Elastic constant C44 and volume per atom of crystals that contain selenium

For 6 crystals that contain selenium, the elastic constant C44 and volume per atom were calculated with PET-OMat-S in UPET 0.3.1 and are given in the table. Unlike the other values, the mean atomic mass is obtained from the formula alone.

\begin{tabular}{lrrrr}
\hline
crystal & structure & C44 (GPa) & volume per atom (Å³) & mean atomic mass (u) \\
\hline
V2SeS & P-6m2 & 135.31 & 14.5 & 53.2 \\
Bi2TeSe & R-3m & 35.19 & 30.5 & 156.1 \\
MgZnSe2 & I-42d & 29.17 & 25.3 & 61.9 \\
Pb2SeS & P3m1 & 10.69 & 35.2 & 131.4 \\
CaHgGeSe3 & P-6 & 4.49 & 32.4 & 91.7 \\
SnSe & P4\_2/mmc & 4.28 & 31.2 & 98.8 \\
\hline
\end{tabular}

Crystals with a higher elastic constant C44 tend to have a smaller volume per atom. This does not hold for Pb2SeS and SnSe. The elastic constant C44 of Pb2SeS is higher, 10.69 GPa against 4.28 GPa, while its volume per atom is larger, 35.2 Å³ against 31.2 Å³. The elastic constant C44 ranges from 4.28 GPa for SnSe to 135.31 GPa for V2SeS.